Table of maximum zone-centre phonon frequency without LO shift, elastic constant C12 and elastic constant C13 for crystals of space group P3m1

The maximum zone-centre phonon frequency without LO shift, elastic constant C12 and elastic constant C13 were calculated for 13 crystals of space group P3m1. The method is PET-MAD-S 1.6. The program is UPET 0.3.1.

```json
[
  {"crystal": "CaPb2SbP", "max. phonon at Γ, no LO shift (cm⁻¹)": 240, "C12 (GPa)": 21.4, "C13 (GPa)": 15.23},
  {"crystal": "AlGaIn2Sb4", "max. phonon at Γ, no LO shift (cm⁻¹)": 313, "C12 (GPa)": 31.5, "C13 (GPa)": 23.62},
  {"crystal": "Zn3CdTe2Se2", "max. phonon at Γ, no LO shift (cm⁻¹)": 223, "C12 (GPa)": 33.2, "C13 (GPa)": 29.72},
  {"crystal": "LiInS2", "max. phonon at Γ, no LO shift (cm⁻¹)": 410, "C12 (GPa)": 35.4, "C13 (GPa)": 19.49},
  {"crystal": "InAuSb2", "max. phonon at Γ, no LO shift (cm⁻¹)": 169, "C12 (GPa)": 43.7, "C13 (GPa)": 47.59},
  {"crystal": "AlB3AsP3", "max. phonon at Γ, no LO shift (cm⁻¹)": 749, "C12 (GPa)": 45.9, "C13 (GPa)": 41.26},
  {"crystal": "Si5Sn", "max. phonon at Γ, no LO shift (cm⁻¹)": 495, "C12 (GPa)": 45.9, "C13 (GPa)": 38.21},
  {"crystal": "Zn4TeS3", "max. phonon at Γ, no LO shift (cm⁻¹)": 331, "C12 (GPa)": 47.6, "C13 (GPa)": 38.01},
  {"crystal": "MgHg2AsP", "max. phonon at Γ, no LO shift (cm⁻¹)": 173, "C12 (GPa)": 61.8, "C13 (GPa)": 39.41},
  {"crystal": "Ta2NbSiC4", "max. phonon at Γ, no LO shift (cm⁻¹)": 789, "C12 (GPa)": 129.7, "C13 (GPa)": 165.35},
  {"crystal": "LaAlInN3", "max. phonon at Γ, no LO shift (cm⁻¹)": 602, "C12 (GPa)": 141.5, "C13 (GPa)": 91.76},
  {"crystal": "HfTaAl2", "max. phonon at Γ, no LO shift (cm⁻¹)": 377, "C12 (GPa)": 162.8, "C13 (GPa)": 63.28},
  {"crystal": "Nb4CN3", "max. phonon at Γ, no LO shift (cm⁻¹)": 655, "C12 (GPa)": 196.1, "C13 (GPa)": 202.86}
]
```

Crystals with a higher elastic constant C13 mostly have a higher elastic constant C12. Compare InAuSb2 and Zn4TeS3. InAuSb2 has a higher elastic constant C13, 47.59 GPa against 38.01 GPa. Yet its elastic constant C12 is lower, 43.7 GPa against 47.6 GPa. A further exception is Ta2NbSiC4 compared with HfTaAl2. The elastic constant C13 of Ta2NbSiC4 is higher, 165.35 GPa compared with 63.28 GPa. Yet its elastic constant C12, 129.7 GPa, is lower than the 162.8 GPa of HfTaAl2. The elastic constant C13 is highest for Nb4CN3 (202.86 GPa) and lowest for CaPb2SbP (15.23 GPa).